Computed change in volume per atom and distance to the site's neighbours of selected point defects in crystals that contain boron

This table reports calculated change in volume per atom and distance to the site's neighbours for 9 point defects in crystals that contain boron. The calculations used r2SCAN in VASP.

<table>
<tr><th>crystal</th><th>crystal structure</th><th>defect</th><th>change in volume (%)</th><th>mean distance to neighbours (Å)</th></tr>
<tr><td>InBO3</td><td>R-3c</td><td>4.17% N</td><td>0.57</td><td>1.4530</td></tr>
<tr><td>CaB6</td><td>Pm-3m</td><td>4.17% C</td><td>-1.90</td><td>1.6654</td></tr>
<tr><td>LaB12</td><td>Fm-3m</td><td>8.33% N</td><td>-2.92</td><td>1.7388</td></tr>
<tr><td>GaBPN</td><td>Pmn2_1</td><td>Mn-doped, cell of 32 atoms</td><td>3.53</td><td>1.9104</td></tr>
<tr><td>LiBO2</td><td>P2_1/c</td><td>Cl-doped, cell of 32 atoms</td><td>7.53</td><td>1.9220</td></tr>
<tr><td>B2PN</td><td>P-4m2</td><td>25% Si</td><td>12.24</td><td>2.0411</td></tr>
<tr><td>Ru7B3</td><td>P6_3mc</td><td>16.7% C</td><td>-0.03</td><td>2.1136</td></tr>
<tr><td>HfTiB4</td><td>P6/mmm</td><td>Nb-doped, cell of 24 atoms</td><td>0.90</td><td>2.4173</td></tr>
<tr><td>HfB2</td><td>P6/mmm</td><td>Sc-doped, cell of 24 atoms</td><td>0.14</td><td>2.5086</td></tr>
</table>

The change in volume per atom ranges from -2.92 % for LaB12 with 8.33% N to 12.24 % for B2PN with 25% Si. No clear relation between change in volume per atom and distance to the site's neighbours is apparent in this table.